# Crystals that contain indium, elastic constant C12, density and elastic constant C13

The numbers in this table are calculated, not measured: elastic constant C12, density and elastic constant C13 for 10 crystals that contain indium, from PET-OMat-S runs in UPET.

```
crystal,structure,C12 (GPa),density (g/cm³),C13 (GPa)
Li4InH4,I4/m,26.5,2.54,25
InHgPSe,R3m,28.6,6.23,31
In2BSb2As,P3m1,31.3,5.56,31
AlIn5As3P3,P3m1,36.0,4.71,29
AlGa2In3As6,P3m1,36.2,4.99,25
In4CdP4S,R3m,38.4,4.57,32
TiAlInP3,P3m1,50.0,3.41,50
Ga4InSb3N2,R3m,57.7,5.65,38
Hf4In2CN,P-3m1,68.7,11.59,87
AlGaInN3,P6_3mc,95.3,5.50,81
```

Among the crystals, 3 contain nitrogen. Their mean elastic constant C13 is 69 GPa, against 32 GPa for the remaining ones. Elastic constant C12 and elastic constant C13 tend to go up together here: where the elastic constant C12 is higher, the elastic constant C13 is mostly higher as well. Not every pair follows it. For AlGa2In3As6 the elastic constant C12 is 36.2 GPa and for InHgPSe it is 28.6 GPa, but the elastic constant C13 of AlGa2In3As6 (25 GPa) is lower than that of InHgPSe (31 GPa).